**Distance to the site's neighbours, change in volume per atom and gap between filled and empty levels computed for point defects in crystals that contain silicon**

The following table reports the distance to the site's neighbours, change in volume per atom and gap between filled and empty levels of 6 point defects in crystals that contain silicon. All values were computed at the optB88-vdW level with SIESTA.

```
crystal  crystal structure                      defect  mean distance to neighbours (Å)  change in volume (%)  gap between filled and empty levels (eV)
SiGe3O8               Cmmm  Bi-doped, cell of 24 atoms                           2.1662                  8.40                                     0.000
Si6GeC5               P31m                    16.7% Bi                           2.4712                 12.23                                     0.000
SiGe                   R3m                     6.25% C                           2.1088                 -3.96                                     0.000
CdSiP2               I-42d  Fe-doped, cell of 40 atoms                           2.3667                 -1.39                                     0.024
Zr3SiO8               Cmmm  Nb-doped, cell of 24 atoms                           2.0853                 -0.85                                     0.401
SiO2                  C2/c  Ge-doped, cell of 24 atoms                           1.7626                  1.88                                     4.793
```

For the 3 crystals that contain germanium, the mean gap between filled and empty levels amounts to 0.000 eV. The remaining crystals average 1.739 eV. Crystals with a larger gap between filled and empty levels tend to have a smaller distance to the site's neighbours. One departure from the trend involves Fe-doped CdSiP2 and SiGe with 6.25% C: Fe-doped CdSiP2 has the larger gap between filled and empty levels of the two (0.024 eV versus 0.000 eV) but the larger distance to the site's neighbours (2.3667 Å versus 2.1088 Å).